The maximum atomic spin moment and gap between filled and empty levels of some point defects in crystals that contain hydrogen

The table gives calculated values for 6 point defects in crystals that contain hydrogen. It shows the maximum atomic spin moment and gap between filled and empty levels. We used HSE06@PBE in GPAW 26.7.0 for all of them. The structures used here come from an earlier relaxation with PBEsol.

| crystal | crystal structure | defect | max. spin moment of an atom (μB) | gap between filled and empty levels (eV) |
|---|---|---|---|---|
| NaAs3H2O9 | P-1 | As vacancy (site 1 of 3), cell of 29 atoms | 0.6 | 3.010 |
| Li2H2SeO5 | P2_1 | 5% N | 0.3 | 2.992 |
| RbNaH2O2 | Pm | N-doped, cell of 36 atoms | 0.3 | 2.922 |
| NaHO | P2_1/m | 25% F, +0.75% biaxial strain in the (010) plane | 0.2 | 2.359 |
| CaB2H8 | P4_2/m | 12.5% Zn | 0.1 | 1.070 |
| NaH | rock salt | H vacancy, cell of 31 atoms | 0.0 | 0.876 |

There is a trend in the table. Crystals with a larger maximum atomic spin moment tend to have a larger gap between filled and empty levels.